**Results for films that contain antimony: surface energy, electron affinity, band gap and mean nearest-neighbour distance**

The table lists the surface energy, electron affinity, band gap and mean nearest-neighbour distance of 10 films that contain antimony. All values were calculated with PBE in Quantum ESPRESSO.

```
crystal	crystal structure	film	surface energy (J/m²)	electron affinity (eV)	band gap (eV)	mean nearest-neighbour distance (Å)
BiSb(010)	P2_1/m	11.2 Å	0.4	4.31	0.2	2.914
In2BiSb(11-20)	R3m	9.5 Å	0.3	3.95	0.4	2.891
CdSb(001)	Pbca	8.7 Å	0.2	3.76	0.7	2.833
Sr4Sb2O(100)	I4/mmm	5.0 Å	0.6	2.29	0.8	2.818
La2AgIrSb2(11-20)	R3m	7.1 Å	0.7	3.23	0.4	2.754
In3SbP2(100)	I-4m2	6.6 Å	0.5	4.44	0.2	2.627
AlGa3Sb2As2(11-20)	P3m1	10.5 Å	0.4	3.95	0.9	2.520
PbSb2O6(11-20)	P-31m	10.8 Å	0.9	4.89	2.3	2.036
SrSb2O6(11-20)	P-31m	8.1 Å	1.1	5.16	1.9	2.018
MgSb2O6(100)	P4_2/mnm	4.7 Å	1.1	6.35	1.7	1.956
```

In most pairs of crystals, the one with the higher surface energy has the smaller mean nearest-neighbour distance. Sr4Sb2O(100) and AlGa3Sb2As2(11-20) break the tendency. With 0.6 J/m², the surface energy of Sr4Sb2O(100) is higher than the 0.4 J/m² of AlGa3Sb2As2(11-20). Its mean nearest-neighbour distance, 2.818 Å, is larger than the 2.520 Å of AlGa3Sb2As2(11-20). 4 crystals in the table contain oxygen. Their mean surface energy is 0.9 J/m². The others average 0.4 J/m².